**Computed formation energy and density of states near the Fermi level for crystals of space group I422**

Let me start with what is in the table: 14 crystals of space group I422 and their formation energy and density of states near the Fermi level, each value from a Quantum ESPRESSO calculation with PBE.

```
crystal  formation energy (eV/atom)  DOS within 0.2 eV of the Fermi level (states/eV per atom)
Al4CuPt                       -0.45                                                      0.386
Al4CuRh                       -0.43                                                      0.400
Hf4ZnSi                       -0.41                                                      1.028
ZnAl4Pd                       -0.28                                                      0.365
Ta4NiRu                       -0.20                                                      0.794
Zr4CoCu                       -0.18                                                      1.171
TiFeSb4                       -0.12                                                      0.691
LiIn4Cu                       -0.07                                                      0.417
ZnAl4Cu                       -0.05                                                      0.281
AgAuPb4                       -0.05                                                      0.384
In4NiAg                       -0.03                                                      0.481
In4CuAg                       -0.01                                                      0.412
NiAuPb4                        0.03                                                      0.557
CoAuPb4                        0.15                                                      0.836
```

There is no obvious connection in this table between the formation energy of a crystal and its density of states near the Fermi level. If we look down the density of states near the Fermi level column, Zr4CoCu has the highest density of states near the Fermi level, 1.171 states/eV per atom, while ZnAl4Cu has the lowest density of states near the Fermi level, 0.281 states/eV per atom. Split the table into the 4 crystals that contain aluminium and the others, and the mean density of states near the Fermi level is 0.358 states/eV per atom for the first group and 0.677 states/eV per atom for the second.